Calculated minimum direct gap and effective hole mass of crystals of space group Cm

GPAW 26.7.0 calculations with PBE gave the minimum direct gap and effective hole mass of the 7 crystals of space group Cm tabulated below. The structures used here are those relaxed with PBEsol. The formula, not the calculation, gives the mean atomic mass.

<table>
<tr><th>crystal</th><th>minimum direct gap (eV)</th><th>mean atomic mass (u)</th><th>hole mass (mₑ)</th></tr>
<tr><td>NaLuC4</td><td>3.0</td><td>41.00</td><td>3.487</td></tr>
<tr><td>Y3AlGa2N6</td><td>2.0</td><td>43.10</td><td>2.240</td></tr>
<tr><td>AlGaB2N4</td><td>4.0</td><td>21.79</td><td>0.691</td></tr>
<tr><td>Mg2ZnHgS4</td><td>1.6</td><td>55.35</td><td>0.610</td></tr>
<tr><td>ScInN2</td><td>1.5</td><td>46.95</td><td>0.548</td></tr>
<tr><td>Mg2ZnHgTe4</td><td>1.0</td><td>103.12</td><td>0.277</td></tr>
<tr><td>AlGa2As2P</td><td>1.4</td><td>57.87</td><td>0.185</td></tr>
</table>

NaLuC4 has the largest effective hole mass in the table (3.487 mₑ), AlGa2As2P the smallest effective hole mass (0.185 mₑ). Where the minimum direct gap is larger, the effective hole mass is mostly larger as well. The tendency fails for AlGaB2N4 compared with NaLuC4: minimum direct gap 4.0 eV against 3.0 eV, yet effective hole mass 0.691 mₑ against 3.487 mₑ, so its effective hole mass is smaller despite its larger minimum direct gap.